Effective electron mass and minimum direct gap of crystals of three elements

The table gives calculated values of the effective electron mass and minimum direct gap for 10 crystals of three elements. The calculations were done in GPAW 26.7.0 with GLLB-SC. For the relaxation of the crystal structures, LDA was used, a different method from the one behind these values.

```
crystal           electron mass (mₑ)  minimum direct gap (eV)
ZnHgS2 (P3m1)                  0.123                     1.09
BaCa2Sb2 (P-3m1)               0.525                     2.71
KMgSb (P4/nmm)                 0.311                     2.84
Ca4P2O (I4/mmm)                0.336                     3.02
Zn4SeS3 (P3m1)                 0.193                     3.11
CdSnO3 (R-3)                   0.247                     3.16
TaSbO5 (Pm)                    0.530                     4.28
Si3Ge3N8 (C2)                  0.362                     5.06
GaPO4 (P3_121)                 0.537                     8.29
Si2CO6 (C2)                    0.555                    10.49
```

Looking at the effective electron mass, the two ends of the range are Si2CO6 with 0.555 mₑ and ZnHgS2 with 0.123 mₑ. When the crystals are compared, those with a larger minimum direct gap usually also show a larger effective electron mass, though there may be exceptions. CdSnO3 departs from this tendency: its minimum direct gap is larger than that of BaCa2Sb2 (3.16 eV against 2.71 eV), yet its effective electron mass is smaller (0.247 mₑ against 0.525 mₑ). If the table is split, the 5 crystals that contain oxygen give a mean effective electron mass of 0.441 mₑ, and the remaining crystals give 0.303 mₑ.